Computed volume per atom and Poisson's ratio across crystals that contain gold

The table below lists the volume per atom and Poisson's ratio of 7 crystals that contain gold, all calculated with r2SCAN+D3(BJ) in VASP 6.6.1.

\begin{tabular}{lrrr}
\hline
crystal & structure & volume per atom (Å³) & Poisson's ratio \\
\hline
AuI & P4\_2/ncm & 32.364 & 0.307 \\
AuBr & P4\_2/ncm & 27.484 & 0.321 \\
Al2Au & antifluorite & 17.788 & 0.334 \\
AuCl & P4\_2/ncm & 24.448 & 0.354 \\
In2Au & antifluorite & 23.228 & 0.358 \\
Au2C2SN2O & Pm & 17.434 & 0.362 \\
Ga2Au & antifluorite & 18.595 & 0.447 \\
\hline
\end{tabular}

The Poisson's ratio is highest for Ga2Au, at 0.447, and lowest for AuI, at 0.307. There is a general tendency in the table for the Poisson's ratio to decrease as the volume per atom increases.

Contrary to this tendency, In2Au has a larger volume per atom than Al2Au (23.228 Å³ against 17.788 Å³), while its Poisson's ratio is higher (0.358 against 0.334). In Al2Au 0.334, Ga2Au 0.447, In2Au 0.358, where only one element changes down a group of the periodic table, the Poisson's ratio changes direction along the way.